Table of transverse speed of sound and shear modulus, calculated with r2SCAN in VASP, covering 13 crystals of two elements.

| crystal | structure | transverse speed of sound (km/s) | shear modulus (GPa) |
|---|---|---|---|
| ZrC | rock salt | 5.123 | 172 |
| ZrIr3 | Cu3Au type | 3.034 | 164 |
| MnPt3 | Cu3Au type | 2.329 | 96 |
| ZrW2 | cubic Laves | 2.615 | 94 |
| MnPt | P4/mmm | 2.426 | 81 |
| Rh2As | antifluorite | 2.768 | 77 |
| Ge7C | P-43m | 3.299 | 59 |
| CdPt3 | Cu3Au type | 1.791 | 58 |
| LaP | rock salt | 3.082 | 48 |
| InCu3 | Cu3Au type | 2.103 | 40 |
| Au4W | I4/m | 1.272 | 31 |
| InS | rock salt | 1.427 | 11 |
| CsCl | rock salt | 1.383 | 6 |

ZrC has the highest transverse speed of sound, at 5.123 km/s. Au4W has the lowest, at 1.272 km/s. In crystals whose shear modulus is higher, the transverse speed of sound is mostly higher. Against the trend, MnPt3 has a transverse speed of sound of 2.329 km/s, lower than the 3.082 km/s of LaP, even though its shear modulus of 96 GPa is higher than the 48 GPa of LaP. Mean transverse speed of sound: 3.591 km/s for the 3 crystals that contain zirconium, 2.188 km/s for the rest.